## Results for crystals of two elements, minimum optical phonon frequency and density of states near the Fermi level

Here are minimum optical phonon frequency and density of states near the Fermi level for 11 crystals of two elements. Every value was calculated with rev-vdW-DF2, using VASP.

| crystal | structure | min. optical phonon at Γ (cm⁻¹) | DOS within 0.2 eV of the Fermi level (states/eV per atom) |
|---|---|---|---|
| Nb2C | CdI2 type | 153.10 | 0.457 |
| CuS2 | R-3m | 115.47 | 0.622 |
| FeCl2 | R-3m | 147.98 | 0.808 |
| Re3Ge | Pm-3n | -66.62 | 0.964 |
| AuO2 | R-3m | 338.46 | 0.808 |
| CuCl2 | C2/m | 91.45 | 0.431 |
| NiO | P4/nmm | 170.05 | 0.828 |
| WAs2 | I4/mmm | 120.48 | 0.697 |
| LaPd3 | Cu3Au type | 96.50 | 0.241 |
| CuO2 | R-3m | 258.26 | 0.928 |
| FeI2 | CdI2 type | 68.01 | 1.105 |

FeI2 has the highest density of states near the Fermi level here (1.105 states/eV per atom), and LaPd3 the lowest (0.241 states/eV per atom). No clear trend links minimum optical phonon frequency to density of states near the Fermi level in this set. In the table above, any negative phonon frequency should be read as an imaginary one. That tells you the structure is not stable as it stands.